Calculated effective electron mass and minimum optical phonon frequency of crystals of four elements

For 6 crystals of four elements, we calculated effective electron mass and minimum optical phonon frequency with r2SCAN in the unnamed code. The results are in the table.

| crystal | structure | electron mass (mₑ) | min. optical phonon at Γ (cm⁻¹) |
|---|---|---|---|
| MgZn2Cd3O6 | P31m | 0.17 | 72 |
| ZnAlAsS | R3m | 0.20 | 74 |
| AlGa2In2N5 | I-4m2 | 0.14 | 91 |
| MgSc2GeO6 | P2_1/c | 1.77 | 116 |
| Mg3ZnSi2O8 | R-3m | 0.37 | 144 |
| RbKNb2O6 | R3m | 0.94 | 154 |

In most cases, the crystal with the higher minimum optical phonon frequency also has the larger effective electron mass. Compare AlGa2In2N5 and MgZn2Cd3O6. AlGa2In2N5 has a higher minimum optical phonon frequency (91 cm⁻¹, against 72 cm⁻¹ for MgZn2Cd3O6), but a smaller effective electron mass (0.14 mₑ, against 0.17 mₑ). The mean effective electron mass is 0.25 mₑ for the 3 crystals that contain zinc and 0.95 mₑ for the rest.

These results say nothing about whether all the crystals can be made. Some exist only in calculations.